### The degree of spin polarisation near the Fermi level, Fermi velocity and net spin moment per atom of crystals of two elements from calculation

This table holds calculated degree of spin polarisation near the Fermi level, Fermi velocity and net spin moment per atom for 15 crystals of two elements. The calculations used r2SCAN and were run in VASP.

```
crystal             degree of spin polarisation (%)  mean Fermi velocity (×10⁵ m/s)  net moment per atom (μB)
MnCd (CsCl type)                               40.5                           8.170                      2.06
MnSn2 (P4/mmm)                                 17.9                           7.256                      1.30
RuMo (CsCl type)                               28.6                           4.905                      0.63
CrH2 (fluorite)                                24.6                           4.621                      1.08
Fe3Si (Fm-3m)                                  43.1                           4.092                      1.65
MnRh (CsCl type)                               67.5                           4.005                      2.07
Co3W (Cu3Au type)                              32.4                           3.320                      0.25
V3Zn (Cu3Au type)                               9.9                           3.238                      0.41
Ru3Si (Fm-3m)                                  28.6                           2.685                      0.76
GdO (zinc blende)                              77.9                           2.378                      3.97
CoH3 (ReO3 type)                               80.9                           1.818                      0.27
HoAs (rock salt)                               58.5                           1.589                      2.00
ErMg (CsCl type)                               56.2                           1.499                      1.47
ErAl3 (Cu3Au type)                             85.9                           1.494                      0.68
HoSb (rock salt)                               72.1                           1.174                      1.98
```

The degree of spin polarisation near the Fermi level and the Fermi velocity tend to move in opposite directions in this set. An exception to this is MnCd. Its degree of spin polarisation near the Fermi level (40.5 %) is higher than that of V3Zn (9.9 %), yet its Fermi velocity (8.170 ×10⁵ m/s) is higher than the 3.238 ×10⁵ m/s of V3Zn.

The same kind of exception appears when I compare Fe3Si with Ru3Si. The degree of spin polarisation near the Fermi level of Fe3Si is 43.1 % and that of Ru3Si is 28.6 %, so Fe3Si has the higher degree of spin polarisation near the Fermi level. Even so, the Fermi velocity of Fe3Si (4.092 ×10⁵ m/s) is higher than that of Ru3Si (2.685 ×10⁵ m/s). Of the crystals in the table, MnCd has the highest Fermi velocity, at 8.170 ×10⁵ m/s, and HoSb has the lowest Fermi velocity, at 1.174 ×10⁵ m/s. Crystals that contain manganese (3 of them) average 6.477 ×10⁵ m/s in Fermi velocity, while the others average 2.734 ×10⁵ m/s.